### Calculated formation energy and mean nearest-neighbour distance of crystals of space group Cc

Listed below are 9 crystals of space group Cc and their formation energy and mean nearest-neighbour distance, each computed in UPET with PET-OMat-S.

```
crystal   formation energy (eV/atom)  mean nearest-neighbour distance (Å)
AlIn3As4                      -0.284                                 2.58
WMoN2                         -0.394                                 2.17
MnFeP2                        -0.638                                 2.25
ZrHf3N2                       -1.306                                 2.24
YZnSiN3                       -1.077                                 1.87
Ga2S3                         -0.668                                 2.27
AlGaSe3                       -0.709                                 2.39
Si2GeN4                       -0.717                                 1.76
InSbTe3                       -0.141                                 2.84
```

When the crystals are compared in pairs, the one with the higher formation energy usually also has the larger mean nearest-neighbour distance. A counterexample is WMoN2, whose formation energy (-0.394 eV/atom) is higher than that of AlGaSe3 (-0.709 eV/atom) but whose mean nearest-neighbour distance (2.17 Å) is smaller than the value for AlGaSe3 (2.39 Å). AlGaSe3 and Si2GeN4 have nearly the same formation energy (-0.709 eV/atom and -0.717 eV/atom) but clearly different mean nearest-neighbour distances (2.39 Å and 1.76 Å).